**Computed work function and surface energy: films with (110) faces**

The table lists work function and surface energy for 10 films with (110) faces, calculated with r2SCAN+D3(BJ)-ATM in the unnamed plane-wave code.

<table>
<tr><th>crystal</th><th>crystal structure</th><th>film</th><th>work function (eV)</th><th>surface energy (J/m²)</th></tr>
<tr><td>VO2(110)</td><td>P4_2/mnm</td><td>12.8 Å</td><td>5.734</td><td>0.51</td></tr>
<tr><td>Sc5As4Se(110)</td><td>I4/m</td><td>12.1 Å</td><td>3.792</td><td>1.40</td></tr>
<tr><td>TiAl2Ag(110)</td><td>P4/mmm</td><td>6.1 Å</td><td>4.284</td><td>1.71</td></tr>
<tr><td>ZrTiC2(110)</td><td>P4/mmm</td><td>6.8 Å</td><td>3.924</td><td>1.86</td></tr>
<tr><td>TiWSi2Ge2(110)</td><td>F222</td><td>4.1 Å</td><td>4.240</td><td>1.99</td></tr>
<tr><td>AlCu8(110)</td><td>I4/mmm</td><td>10.8 Å</td><td>4.471</td><td>2.05</td></tr>
<tr><td>PdPt2(110)</td><td>I4/mmm</td><td>7.8 Å</td><td>5.464</td><td>2.20</td></tr>
<tr><td>WSiGe(110)</td><td>I4mm</td><td>11.6 Å</td><td>4.264</td><td>2.42</td></tr>
<tr><td>IrO2(110)</td><td>Pa-3</td><td>6.9 Å</td><td>5.321</td><td>2.43</td></tr>
<tr><td>Mo(110)</td><td>bcc</td><td>6.6 Å</td><td>4.717</td><td>3.39</td></tr>
</table>

No clear trend links the work function to the surface energy in these crystals. Of all crystals here, Mo(110) has the highest surface energy and VO2(110) the lowest.